**Films with (11-20) faces that contain oxygen and their surface energy, minimum direct gap, electron affinity and ionisation energy**

Here we compare 11 films with (11-20) faces that contain oxygen. For each, the table gives the surface energy, minimum direct gap, electron affinity and ionisation energy. These were calculated with PBEsol, using the unnamed code.

\begin{tabular}{lrrrrrr}
\hline
crystal & crystal structure & film & surface energy (J/m²) & minimum direct gap (eV) & electron affinity (eV) & ionisation energy (eV) \\
\hline
SrBi2O6(11-20) & P-31m & 8.4 Å & 1.0 & 0.83 & 6.115 & 6.94 \\
ScInO3(11-20) & R3c & 8.1 Å & 1.4 & 2.09 & 4.526 & 6.62 \\
MgGaInO4(11-20) & R3m & 6.7 Å & 1.2 & 1.88 & 4.285 & 6.13 \\
LaAlO3(11-20) & R-3c & 5.4 Å & 1.3 & 3.75 & 2.196 & 5.87 \\
ZnCdO2(11-20) & P3m1 & 10.1 Å & 0.7 & 0.66 & 5.106 & 5.77 \\
CaRu2O6(11-20) & P-31m & 10.4 Å & 1.0 & 0.25 & 5.045 & 5.27 \\
RbSrCO3F(11-20) & P-6m2 & 5.3 Å & 0.4 & 3.64 & 1.572 & 5.21 \\
Ag6TeO6(11-20) & R-3 & 10.3 Å & 0.7 & 0.47 & 4.865 & 5.14 \\
InAgO2(11-20) & R-3m & 9.8 Å & 0.9 & 0.45 & 4.659 & 5.11 \\
Sc2O3(11-20) & P-3m1 & 10.1 Å & 1.6 & 3.10 & 1.806 & 4.91 \\
MgZnO2(11-20) & R-3m & 7.5 Å & 2.0 & 0.81 & 4.028 & 4.76 \\
\hline
\end{tabular}

The electron affinity is largest for SrBi2O6(11-20) (6.115 eV). It is smallest for RbSrCO3F(11-20) (1.572 eV). Crystals with a larger minimum direct gap mostly have a smaller electron affinity. This is a tendency, not a strict rule. Compare SrBi2O6(11-20) with InAgO2(11-20). The minimum direct gap of SrBi2O6(11-20) is larger, 0.83 eV against 0.45 eV. But the electron affinity of SrBi2O6(11-20) is larger, 6.115 eV against 4.659 eV. Likewise, compare ScInO3(11-20) with MgZnO2(11-20). The minimum direct gap of ScInO3(11-20) is 2.09 eV, and that of MgZnO2(11-20) is 0.81 eV. The larger minimum direct gap belongs to ScInO3(11-20). The electron affinity of ScInO3(11-20) is nevertheless larger, with 4.526 eV against 4.028 eV.